**Calculated volume per atom and density for crystals of three elements**

For 18 crystals of three elements, volume per atom and density were computed at the PBEsol level with the unnamed plane-wave code, as listed below.

```
crystal	structure	volume per atom (Å³)	density (g/cm³)
Ge2Se3S	P1	28.049	4.1
In6As5P	Cm	27.713	5.5
InAgSe2	I-42d	27.285	5.8
Cd5TeS4	I-4m2	26.406	5.1
MgHg2S3	Imm2	24.334	5.9
Pd6Te5Se	R32	20.507	9.1
Ba6Pt5O15	R32	15.282	8.5
YMnCo	Imma	15.185	7.4
HfNb2Si6	C222	14.801	6.6
Si9GeC4	Cm	14.030	3.2
Ni3RuSi8	Cmmm	13.451	5.2
SrCu2O3	Cmmm	13.012	5.6
CaZrN2	R-3m	12.988	5.1
ZrTiO4	P2/c	12.742	4.4
AlGa2N3	P3m1	11.071	5.2
ThReB4	Cmmm	10.916	11.7
V2Ni2N	P4/mmm	10.748	7.2
Li3AsO4	Pmn2_1	10.438	3.2
```

Of all entries, Ge2Se3S reaches the largest volume per atom (28.049 Å³), while Li3AsO4 has the smallest (10.438 Å³). In this set, density shows no clear dependence on volume per atom. The density of a crystal is its mean atomic mass over its volume per atom. For mass in u and volume in Å³, the factor 1.6605 converts the result to g/cm³. AlGa2N3: volume per atom 11.071 Å³, density 5.2 g/cm³. ThReB4: volume per atom 10.916 Å³, density 11.7 g/cm³. Close in volume per atom, far apart in density. For the remaining entries the mean volume per atom is 15.345 Å³, against 26.263 Å³ for the 3 that contain sulfur.